The table below lists the defect formation energy and maximum gap near the Fermi level of 14 oxygen interstitials, calculated with PBEsol in VASP.

| crystal | crystal structure | defect | defect formation energy (eV) | max. gap near the Fermi level (eV) |
|---|---|---|---|---|
| Sr2ZrHfO6 | C2/m | O interstitial, cell of 31 atoms | 0.7 | 3.78 |
| NiO | R-3m | O interstitial, cell of 29 atoms | 1.5 | 0.49 |
| Zn3Te2Se | P3m1 | O interstitial, cell of 37 atoms | -0.4 | 0.67 |
| La2Ti2O7 | Cmc2_1 | O interstitial, cell of 45 atoms | 1.0 | 2.83 |
| HfSiC2 | Cmc2_1 | O interstitial, +1.5% biaxial strain in the (10-10) plane, cell of 33 atoms | -2.2 | 0.94 |
| Al5GaP6 | Cm | O interstitial, cell of 49 atoms | -1.9 | 1.51 |
| LiNbZnO4 | P4_122 | O interstitial, cell of 29 atoms | 1.3 | 2.29 |
| Ag5IO6 | R-3c | O interstitial, cell of 25 atoms | 1.3 | 0.22 |
| CsYO2 | P6_3/mmc | O interstitial, cell of 33 atoms | 0.5 | 2.77 |
| MgO | rock salt | O interstitial, cell of 55 atoms | 8.2 | 4.04 |
| NaTi2BiO6 | P4mm | O interstitial, cell of 31 atoms | 0.7 | 2.28 |
| Ga2InN3 | P-3m1 | O interstitial, cell of 25 atoms | 1.0 | 0.66 |
| LaYSc2O6 | R3 | O interstitial, cell of 31 atoms | 0.3 | 3.52 |
| MgZn2CdO4 | Pm | O interstitial, cell of 33 atoms | 1.2 | 0.83 |

- Among these crystals, the O interstitial in MgO has the largest maximum gap near the Fermi level, at 4.04 eV, and the O interstitial in Ag5IO6 the smallest, at 0.22 eV.
- The maximum gap near the Fermi level does not follow the defect formation energy in any clear way here.
- The 10 crystals that contain oxygen have a mean maximum gap near the Fermi level of 2.31 eV, and the others one of 0.95 eV.

All defects here are neutral. Their energies refer to atoms exchanged with the pure elements.